The volume per atom, Young's modulus, bulk modulus and Poisson's ratio of crystals that contain mercury from calculation

For 12 crystals that contain mercury, the volume per atom, Young's modulus, bulk modulus and Poisson's ratio given below were calculated with PET-OMAD-S in UPET.

| crystal | volume per atom (Å³) | Young's modulus (GPa) | bulk modulus (GPa) | Poisson's ratio |
|---|---|---|---|---|
| HgF2 (fluorite) | 14.125 | 20 | 104.77 | 0.4674 |
| Mg2HgC3N6 (C2/m) | 11.740 | 83 | 93.65 | 0.3530 |
| ZnCd2HgS4 (P-4m2) | 23.384 | 53 | 63.28 | 0.3595 |
| Cu2HgPbSeS3 (P1) | 22.365 | 44 | 61.06 | 0.3786 |
| Cu2HgSnTeSeS2 (Cm) | 23.630 | 52 | 60.87 | 0.3589 |
| Cd3HgS4 (P-43m) | 24.871 | 45 | 59.70 | 0.3733 |
| CdHgS2 (Cm) | 25.023 | 41 | 59.61 | 0.3844 |
| ZnHgSeS (P3m1) | 23.741 | 55 | 58.22 | 0.3416 |
| Zn3Cd3HgSe7 (R3m) | 25.692 | 52 | 54.58 | 0.3407 |
| Hg2TeSe (R3m) | 31.726 | 34 | 44.36 | 0.3731 |
| Mg2ZnCdHg2Te6 (Pmm2) | 32.977 | 33 | 39.80 | 0.3606 |
| CdHg5Te6 (P31m) | 34.554 | 29 | 38.39 | 0.3731 |

- The smallest volume per atom, 11.740 Å³, belongs to Mg2HgC3N6, and the largest, 34.554 Å³, to CdHg5Te6.
- The bulk modulus broadly decreases as the volume per atom increases across the table.
- The trend does not hold for HgF2 relative to Mg2HgC3N6. The volume per atom is larger for HgF2 (14.125 Å³) than for Mg2HgC3N6 (11.740 Å³), while the bulk modulus is higher for HgF2 (104.77 GPa) than for Mg2HgC3N6 (93.65 GPa).
- Crystals that contain tellurium, 4 in number, average 30.722 Å³ in volume per atom, while the remainder average 21.368 Å³.